# Table of outward shift of the neighbours and maximum shift of a host atom for point defects in crystals that contain aluminium

I calculated the outward shift of the neighbours and maximum shift of a host atom of 13 point defects in crystals that contain aluminium with MACE-MPA-0, using MACE 0.3.16, and the values are collected in the table below.

```
crystal      crystal structure                                                                         defect  mean outward shift of neighbours (Å)  max. shift of a host atom (Å)
Al3Sb2As                 P-4m2                                     Sb vacancy (site 1 of 3), cell of 23 atoms                                -0.320                           0.96
Al2In2AsP3                Amm2                            Al vacancy (next to 2 As and 2 P), cell of 31 atoms                                -0.222                           0.35
AlInPt            half-Heusler                                                   Pt vacancy, cell of 23 atoms                                -0.057                           0.35
Al8CuPtW2               P4/mmm                                            Pt-on-Al antisite, cell of 24 atoms                                -0.098                           0.32
Al7Sb3As4                  R3m                              As-on-Sb antisite (site 3 of 3), cell of 42 atoms                                -0.156                           0.16
ScAlMgO4                   R3m                                            Al-on-Sc antisite, cell of 28 atoms                                -0.133                           0.16
AlInAs2                   Ima2                              Al-on-In antisite (site 1 of 2), cell of 32 atoms                                -0.142                           0.15
Al4Ga4As3P5                 Cm                               P-on-Al antisite (site 4 of 4), cell of 32 atoms                                -0.036                           0.07
Ti3Al2W3C4               P-3m1                                     Ti vacancy (6-fold site), cell of 47 atoms                                 0.059                           0.06
Nb2Al3Ni              P6_3/mmc                                            Al-on-Nb antisite, cell of 36 atoms                                 0.020                           0.03
AlCuO2                P6_3/mmc  Al-on-Cu antisite, −2.4% biaxial strain in the (0001) plane, cell of 32 atoms                                -0.031                           0.03
TiNbAl2Ru4                R-3m                                                   Ti vacancy, cell of 31 atoms                                -0.017                           0.02
Al2GaP3                     Cm                              Ga-on-Al antisite (site 4 of 4), cell of 24 atoms                                 0.000                           0.01
```

The outward shift of the neighbours ranges from -0.320 Å for the Sb vacancy in Al3Sb2As up to 0.059 Å for the Ti vacancy in Ti3Al2W3C4. Where the maximum shift of a host atom is larger, the outward shift of the neighbours is mostly smaller.

The Pt vacancy in AlInPt and the As-on-Sb antisite in Al7Sb3As4 don't fit the trend. Although the Pt vacancy in AlInPt has the larger maximum shift of a host atom (0.35 Å versus 0.16 Å), its outward shift of the neighbours is larger: -0.057 Å against -0.156 Å. The 5 crystals that contain arsenic have a mean outward shift of the neighbours of -0.175 Å. For the others it is -0.032 Å.